**Data for films with (010) faces: electron affinity, band gap and ionisation energy**

I used GPAW with revPBE to calculate the electron affinity, band gap and ionisation energy of 13 films with (010) faces. The table collects the results. I had relaxed the crystal structures with PBE before these calculations.

| crystal | crystal structure | film | electron affinity (eV) | band gap (eV) | ionisation energy (eV) |
|---|---|---|---|---|---|
| AlGa2N3(010) | Imm2 | 14.3 Å | 3.7 | 2.061 | 5.72 |
| TiSiO4(010) | Cmmm | 12.7 Å | 6.3 | 1.194 | 7.50 |
| Zr2TiO6(010) | – | 8 Å, Ti at the surface | 2.6 | 2.344 | 4.90 |
| AlGaInP3(010) | Cm | 8.0 Å | 3.9 | 1.498 | 5.42 |
| Zr2SnO6(010) | – | 8 Å, Sn at the surface | 4.0 | 1.724 | 5.71 |
| Ta2O5(010) | Pmmn | 13.1 Å | 4.6 | 0.884 | 5.48 |
| Zr2HfO6(010) | – | 8 Å, Hf at the surface | 1.8 | 1.947 | 3.70 |
| SnS(010) | Pnma | 8.1 Å | 3.9 | 1.111 | 5.00 |
| Sb4Te5Se(010) | C2/m | 4.2 Å | 3.2 | 1.440 | 4.61 |
| ZrTiO4(010) | P2_12_12 | 10.3 Å | 3.7 | 2.849 | 6.60 |
| AlIn3P4(010) | Cm | 8.3 Å | 3.7 | 1.541 | 5.25 |
| ZrO2(010) | P2_1/c | 10.5 Å | 1.5 | 2.052 | 3.58 |
| Si2GeSn3(010) | Imm2 | 8.6 Å, H-capped | 3.8 | 0.293 | 4.09 |

In this table the highest ionisation energy belongs to TiSiO4(010), with 7.50 eV, and the lowest ionisation energy to ZrO2(010), with 3.58 eV. As a rule, the ionisation energy and the electron affinity rise together in this table, though not in every case. I note AlGa2N3(010) and SnS(010) as one departure from the rule. The ionisation energy of AlGa2N3(010) (5.72 eV) is higher than that of SnS(010) (5.00 eV), and still its electron affinity, 3.7 eV, is smaller than 3.9 eV. A mean ionisation energy of 6.33 eV is found for the 3 crystals that contain titanium, against 4.86 eV for the remaining ones.